## Calculated band gaps of crystals of space group P-3m1

The following table contains the band gaps of 10 crystals of space group P-3m1. These values were obtained by calculation with PBE0@PBE, run in GPAW 26.7.0. Relaxation of the crystal structures had been carried out beforehand with PBEsol. The column of mean atomic mass followed from the formula alone and was not part of the calculated results.

```
crystal     mean atomic mass (u)  band gap (eV)
KTlI2                     124.32          4.296
BaPb2S3                   107.98          2.343
Cs3BrCl2                   91.59          7.120
CaCd2As2                   82.95          1.638
KTlCl2                     78.59          5.347
Rb4PdPtC4                  69.14          3.035
LaIn2BiO6                  67.35          3.228
Ba3SrNb2O9                 55.29          5.606
Ca2PbF6                    44.59          6.796
YAl2N3                     30.82          2.453
```

The largest band gap in the table was that of Cs3BrCl2 (7.120 eV), and the smallest was that of CaCd2As2 (1.638 eV). No clear relation between the mean atomic mass and the band gap was apparent in this table.